In this exercise we look at 9 crystals of space group P-3m1. Their minimum direct gaps were calculated with PBEsol, using FLEUR MaX-R8.1, and are listed in the table. The crystal structures were relaxed beforehand with r2SCAN, a different method from the one used for these values. One column is not a calculated result: the mean atomic mass, which is fixed by the formula.

```
crystal,minimum direct gap (eV),mean atomic mass (u)
Pb3TeSe2,0.452,151.19
Pb3SeS2,0.314,127.45
Rb2AgI3,2.301,109.92
BaCd2P2,0.672,84.82
LiIrS2,1.164,65.82
Sc2InN3,2.021,41.13
MgBe2As2,2.387,38.43
LaYAl2O6,3.675,37.78
Sc2AlN3,1.761,26.49
```

On the whole, the minimum direct gap is smaller where the mean atomic mass is higher. Compare Rb2AgI3 with LiIrS2. The mean atomic mass of Rb2AgI3 is higher (109.92 u against 65.82 u), while its minimum direct gap is larger (2.301 eV against 1.164 eV). Likewise, MgBe2As2 does not fit the pattern when set beside Sc2AlN3. Its mean atomic mass is higher (38.43 u against 26.49 u), yet the minimum direct gap of MgBe2As2 is larger than that of Sc2AlN3, 2.387 eV against 1.761 eV. LaYAl2O6 has the largest minimum direct gap in the table, 3.675 eV, and Pb3SeS2 the smallest, 0.314 eV.